The following table holds calculated formation energy and mean nearest-neighbour distance for 8 crystals of space group Fm-3m. The calculations used SevenNet-l3i5 and were run in SevenNet.

| crystal | formation energy (eV/atom) | mean nearest-neighbour distance (Å) |
|---|---|---|
| Li3Ag | -0.169 | 2.80 |
| V3Si | -0.388 | 2.56 |
| Rb2TeCl6 | -1.325 | 2.83 |
| HfRuSn2O6 | -1.640 | 2.17 |
| Tl3RuF6 | -1.741 | 2.35 |
| SbF3 | -1.949 | 2.46 |
| Sr2TaAlO6 | -3.075 | 2.11 |
| NaLaHf2O6 | -3.184 | 2.22 |

The mean nearest-neighbour distance and the formation energy mostly rise together: crystals with a larger mean nearest-neighbour distance usually show a higher formation energy. The tendency does not hold for SbF3 and HfRuSn2O6. Although SbF3 has a larger mean nearest-neighbour distance (2.46 Å, compared with 2.17 Å), its formation energy is lower: -1.949 eV/atom against -1.640 eV/atom.